# Computed formation energy and mean nearest-neighbour distance of selected crystals of space group R-3m

The following formation energy and mean nearest-neighbour distance of 8 crystals of space group R-3m come from calculations I ran in SIESTA with RPBE.

```json
[
  {"crystal": "Ru3Mo2", "formation energy (eV/atom)": 0.14, "mean nearest-neighbour distance (Å)": 2.752},
  {"crystal": "BaPbCl2F2", "formation energy (eV/atom)": -2.41, "mean nearest-neighbour distance (Å)": 2.871},
  {"crystal": "Ru3W2", "formation energy (eV/atom)": 0.16, "mean nearest-neighbour distance (Å)": 2.757},
  {"crystal": "Nb7Cu6", "formation energy (eV/atom)": 0.04, "mean nearest-neighbour distance (Å)": 2.607},
  {"crystal": "Zn4GaCdOs2", "formation energy (eV/atom)": 0.30, "mean nearest-neighbour distance (Å)": 2.677},
  {"crystal": "KBiO2", "formation energy (eV/atom)": -1.24, "mean nearest-neighbour distance (Å)": 2.587},
  {"crystal": "MgZn4GaOs2", "formation energy (eV/atom)": 0.20, "mean nearest-neighbour distance (Å)": 2.674},
  {"crystal": "CdAu4", "formation energy (eV/atom)": -0.03, "mean nearest-neighbour distance (Å)": 2.984}
]
```

There is no evident tendency linking formation energy and mean nearest-neighbour distance among these entries. I find the largest value of formation energy for Zn4GaCdOs2, 0.30 eV/atom, and the smallest for BaPbCl2F2, −2.41 eV/atom.